The table below lists the work function and density of states near the Fermi level of 7 films that contain ruthenium, all calculated with PBE in VASP.

\begin{tabular}{lrrrr}
\hline
crystal & crystal structure & film & work function (eV) & DOS within 0.2 eV of the Fermi level (states/eV per atom) \\
\hline
Zr3RuW2Si3(010) & – & 12 Å, Si at the surface & 3.86 & 0.770 \\
Al2Ni5Ru3(110) & – & 9 Å, Al at the surface & 4.40 & 1.030 \\
IrRu2(100) & Immm & 6.8 Å & 4.43 & 1.421 \\
RuO2(001) & rutile & 6.2 Å & 4.53 & 0.606 \\
Al2CuRu(110) & Cmme & 6.5 Å & 4.66 & 0.518 \\
Al2NiRu(110) & P4/mmm & 8.5 Å & 4.80 & 0.544 \\
NiRuSi4(100) & C2/m & 18.8 Å & 4.99 & 0.344 \\
\hline
\end{tabular}

The largest work function belongs to NiRuSi4(100) (4.99 eV), while Zr3RuW2Si3(010) has the smallest (3.86 eV). On the whole, the density of states near the Fermi level and the work function move in opposite directions: where the density of states near the Fermi level is higher, the work function is usually smaller. One exception is IrRu2(100). Its density of states near the Fermi level of 1.421 states/eV per atom is higher than the 0.770 states/eV per atom of Zr3RuW2Si3(010), but its work function, at 4.43 eV, is larger than that of Zr3RuW2Si3(010), at 3.86 eV. If we separate the 3 crystals that contain nickel from the rest, the mean work function comes to 4.73 eV for that group and 4.37 eV for the others.